### Calculated substitution energy, density of states near the Fermi level, change in volume per atom and maximum atomic spin moment for a set of vanadium-doped crystals

For 6 vanadium-doped crystals, the substitution energy, density of states near the Fermi level, change in volume per atom and maximum atomic spin moment listed in the table are results of calculations carried out with VASP at the rev-vdW-DF2 level.

```
crystal    crystal structure                     defect  substitution energy (eV)  DOS within 0.4 eV of the Fermi level (states/eV per atom)  change in volume (%)  max. spin moment of an atom (μB)
ZrPtSe2S2               P3m1  V-doped, cell of 24 atoms                      2.52                                                        0.3                -3.218                             1.268
ZrWTe2Se2               P3m1  V-doped, cell of 24 atoms                      1.29                                                        0.4                -2.169                             1.449
ZrPt2Se6               P-3m1  V-doped, cell of 36 atoms                      2.42                                                        0.2                -1.893                             1.588
TiTe2              CdI2 type  V-doped, cell of 27 atoms                      1.31                                                        0.6                -0.596                             1.357
TaWTe4                 P-6m2  V-doped, cell of 24 atoms                      0.01                                                        0.4                -0.514                             1.194
NbSnS4                  P3m1  V-doped, cell of 24 atoms                      0.65                                                        0.3                -0.250                             1.607
```

On the whole, the substitution energy and the change in volume per atom move in opposite directions: where the substitution energy is higher, the change in volume per atom is usually smaller. One departure from the trend concerns V-doped ZrPt2Se6 and V-doped ZrWTe2Se2. Although the substitution energy of V-doped ZrPt2Se6 is higher, at 2.42 eV compared with 1.29 eV, its change in volume per atom is larger, -1.893 % against -2.169 %. V-doped ZrPtSe2S2 has the smallest change in volume per atom in the table, -3.218 %, whereas that of V-doped NbSnS4, -0.250 %, is the largest.